### Table of Poisson's ratio and transverse speed of sound for crystals of space group P-4m2

For 16 crystals of space group P-4m2, the Poisson's ratio and transverse speed of sound were calculated with PET-OMAD-S+D3(BJ) in UPET 0.3.1 and collected in the table below. The column of mean atomic mass was derived from the chemical formula alone and was not calculated.

```
crystal	Poisson's ratio	transverse speed of sound (km/s)	mean atomic mass (u)
Cu2BrCl	0.431	1.352	60.6
Cd2SeS	0.393	1.601	84.0
Cd6SeS5	0.392	1.692	76.1
Mg2SeS	0.389	2.161	39.9
Ti2Pt2SiGe	0.335	2.611	97.8
Zn6SeS5	0.321	2.655	52.6
In2SbAs	0.314	1.957	106.6
In2AsP	0.311	2.278	83.9
AlIn3P4	0.309	2.715	61.9
GaInP2	0.305	2.720	61.6
GaInAs2	0.302	2.260	83.6
AlGa3P4	0.278	3.413	45.0
Al2SbAs	0.278	2.802	62.7
Ga2AsP	0.276	2.845	61.3
Ga2SbAs	0.268	2.450	84.0
B2AsN	0.213	5.339	27.6
```

In most pairs of crystals, the one with the higher transverse speed of sound had the lower Poisson's ratio. An example that did not follow was Zn6SeS5 against GaInAs2. The transverse speed of sound was 2.655 km/s for Zn6SeS5 and 2.260 km/s for GaInAs2, yet the Poisson's ratio of Zn6SeS5 (0.321) was higher than that of GaInAs2 (0.302).

Another exception was found for GaInP2, which had a higher transverse speed of sound than Ga2SbAs (2.720 km/s and 2.450 km/s) but a Poisson's ratio that was higher (0.305 and 0.268). The highest Poisson's ratio in the table belonged to Cu2BrCl (0.431), the lowest to B2AsN (0.213). The Poisson's ratio did not change in one direction along the series Al2SbAs 0.278, Ga2SbAs 0.268, In2SbAs 0.314, although only one element moved down its group. The 4 crystals that contain selenium had a mean Poisson's ratio of 0.374, the others one of 0.302.